The following formation energy and band gap of 16 crystals of space group P1 were calculated with Quantum ESPRESSO 7.5 at the PBE level. Mean atomic masses are taken from the formulas, not from the calculations.

| crystal | formation energy (eV/atom) | band gap (eV) | mean atomic mass (u) |
|---|---|---|---|
| In4Sb2AsP | -0.15 | 0.00 | 101.1 |
| MgSiGeSnN4 | -0.38 | 1.63 | 37.5 |
| Al7Sb3AsP3 | -0.38 | 1.23 | 51.6 |
| Ti3GeAs4O2 | -0.91 | 0.00 | 54.8 |
| Si3GeN4O2 | -1.35 | 4.09 | 24.5 |
| Li3TaTe4O12 | -1.51 | 3.05 | 45.2 |
| Na7AgB4O10 | -1.94 | 2.70 | 21.5 |
| Al3In5O12 | -1.99 | 1.73 | 42.4 |
| KNa7B4O10 | -2.06 | 3.68 | 18.3 |
| BaSr3In4O10 | -2.09 | 0.98 | 56.6 |
| Na7LiB4O10 | -2.10 | 3.69 | 16.9 |
| Hf4As2BrClO4 | -2.19 | 1.20 | 86.9 |
| Al5InWO12 | -2.48 | 2.94 | 32.9 |
| Al5GaWO12 | -2.52 | 3.06 | 30.6 |
| ZrNbSi2O8 | -2.72 | 0.00 | 30.7 |
| ScAl5WO12 | -2.77 | 2.99 | 29.2 |

Averaged over the 4 crystals that contain arsenic, the band gap is 0.61 eV, compared with 2.54 eV for the rest. Where the band gap is larger, the mean atomic mass is mostly lower. Compare Al7Sb3AsP3 with ZrNbSi2O8: the band gap is 1.23 eV against 0.00 eV, while the mean atomic mass is 51.6 u against 30.7 u, so the mean atomic mass of Al7Sb3AsP3 is higher despite its larger band gap. Measured band gaps are usually larger than those from PBE.